Energy above the bulk, minimum direct gap and ionisation energy of sheets that contain zirconium

Using Quantum ESPRESSO at the rev-vdW-DF2 level, we calculated the energy above the bulk, minimum direct gap and ionisation energy of 15 sheets that contain zirconium. The values are listed below.

| crystal | form | energy above the bulk (J/m²) | minimum direct gap (eV) | ionisation energy (eV) |
|---|---|---|---|---|
| ZrNCl | single layer | 0.23 | 2.116 | 6.871 |
| ZrSn3S8 | single layer | 0.28 | 1.165 | 6.763 |
| ZrSnS4 | single layer | 0.29 | 0.797 | 6.714 |
| ZrSn2Se6 | 2 layers | 0.30 | 0.585 | 6.026 |
| ZrHfSe3S | single layer | 0.31 | 0.588 | 5.860 |
| ZrHf3Se8 | single layer | 0.32 | 0.552 | 5.733 |
| ZrHf2Se5S | 2 layers | 0.32 | 0.649 | 5.789 |
| ZrHfS4 | single layer | 0.32 | 1.119 | 6.544 |
| ZrHf2Se6 | 2 layers | 0.32 | 0.504 | 5.693 |
| ZrSeS | 4 layers | 0.33 | 1.194 | 6.066 |
| ZrSe2 | single layer | 0.33 | 1.084 | 5.752 |
| Zr2Hf3S10 | 2 layers | 0.33 | 1.103 | 6.551 |
| ZrS2 | 2 layers | 0.34 | 1.598 | 6.553 |
| ZrHf4S10 | 2 layers | 0.35 | 1.113 | 6.506 |
| ZrSnF6 | 2 layers | 0.47 | 4.137 | 6.556 |

Of the crystals in the table, ZrNCl has the highest ionisation energy (6.871 eV) and ZrHf2Se6 the lowest ionisation energy (5.693 eV). Crystals with a larger minimum direct gap tend to have a higher ionisation energy as well, although the trend is not perfect. ZrSeS and ZrSnS4 go against this tendency. The minimum direct gap is larger for ZrSeS (1.194 eV) than for ZrSnS4 (0.797 eV), whereas the ionisation energy of ZrSeS, 6.066 eV, is lower than that of ZrSnS4, 6.714 eV. Another pair that breaks the pattern is ZrSe2 and ZrSn2Se6. Although ZrSe2 has the larger minimum direct gap, at 1.084 eV compared with 0.585 eV, its ionisation energy of 5.752 eV is lower than that of ZrSn2Se6, which is 6.026 eV.